Listed here are 15 films with (100) faces with their work function and density of states near the Fermi level, calculated at the LDA level using GPAW 26.7.0. The geometry of each crystal comes from a prior relaxation with PBE.

\begin{tabular}{lrrrr}
\hline
crystal & crystal structure & film & work function (eV) & DOS within 0.2 eV of the Fermi level (states/eV per atom) \\
\hline
Al2WMoSi2(100) & – & 8 Å, Al at the surface & 3.485 & 0.78 \\
CoSbS(100) & Pmn2\_1 & 9.1 Å & 5.050 & 0.73 \\
NiIrGe2(100) & Pmn2\_1 & 7.3 Å & 4.949 & 0.62 \\
WMoSi2Ge2(100) & – & 8 Å, Ge at the surface & 4.694 & 0.60 \\
TaIrSi2(100) & Pmn2\_1 & 8.3 Å & 4.954 & 0.57 \\
AlPt2Ge3(100) & – & 12 Å, Al at the surface & 4.471 & 0.53 \\
NbSiAs(100) & P4/nmm & 8.8 Å & 4.757 & 0.52 \\
HfTiSi2Ge2(100) & C2 & 8.8 Å & 4.341 & 0.52 \\
TiGe2(100) & Fddd & 5.1 Å & 4.871 & 0.51 \\
AlNiPtAs(100) & Pmn2\_1 & 7.4 Å & 4.973 & 0.50 \\
Ga5Mo2(100) & P4/mbm & 4.6 Å & 4.552 & 0.47 \\
NiGe(100) & Pnma & 10.8 Å & 4.900 & 0.46 \\
InBi(100) & P4/nmm & 14.9 Å & 4.343 & 0.45 \\
Pd2SiGe(100) & Pmn2\_1 & 3.5 Å & 5.030 & 0.42 \\
Si3GeC2(100) & I-4m2 & 9.8 Å & 4.730 & 0.14 \\
\hline
\end{tabular}

The density of states near the Fermi level does not follow the work function in any evident way here. At 0.78 states/eV per atom, the density of states near the Fermi level of Al2WMoSi2(100) is the highest in the set. The lowest density of states near the Fermi level belongs to Si3GeC2(100), with 0.14 states/eV per atom.